### The substitution energy, change in volume per atom and maximum gap near the Fermi level of antimony-doped crystals from calculation

Using the unnamed code and r2SCAN+rVV10, we determined the substitution energy, change in volume per atom and maximum gap near the Fermi level of 10 antimony-doped crystals. The table summarizes these results.

| crystal | crystal structure | defect | substitution energy (eV) | change in volume (%) | max. gap near the Fermi level (eV) |
|---|---|---|---|---|---|
| SrAgBiSe3 | P2_1/m | Sb-doped, cell of 24 atoms | 0.5 | -0.73 | 1.1 |
| PbO | P6_3mc | Sb-doped, cell of 32 atoms | 0.8 | -1.35 | 1.5 |
| GaP | zinc blende | Sb-doped, cell of 54 atoms | 1.2 | 1.36 | 1.7 |
| Ti3PbO7 | P2_1/m | Sb-doped, cell of 44 atoms | 1.2 | -0.81 | 2.4 |
| SnPb5Te4S2 | Pm | Sb-doped, cell of 24 atoms | 1.6 | -0.74 | 0.4 |
| ZnCd2Te3 | Imm2 | Sb-doped, cell of 30 atoms | 2.7 | 1.72 | 1.3 |
| WMoS4 | P-6m2 | Sb-doped, cell of 24 atoms | 3.0 | 2.98 | 0.8 |
| WMoSe2S2 | P-6m2 | Sb-doped, cell of 24 atoms | 4.9 | 4.11 | 0.3 |
| GaN | wurtzite | Sb-doped, cell of 36 atoms | 4.9 | 2.95 | 1.3 |
| Mg2SiO4 | P-3m1 | Sb-doped, cell of 42 atoms | 7.1 | 3.03 | 2.6 |

The highest substitution energy in the table was found for Sb-doped Mg2SiO4, at 7.1 eV, and the lowest for Sb-doped SrAgBiSe3, at 0.5 eV. A higher substitution energy was, as a rule, accompanied by a larger change in volume per atom. The tendency did not hold for Sb-doped Ti3PbO7 compared with Sb-doped SrAgBiSe3: with a higher substitution energy (1.2 eV against 0.5 eV), Sb-doped Ti3PbO7 had a smaller change in volume per atom, -0.81 % against -0.73 %. The 3 crystals that contain lead had a mean substitution energy of 1.2 eV, compared with 3.5 eV for the others.

All defects were neutral. Defect energies were calculated with the pure elements as the source and sink of exchanged atoms.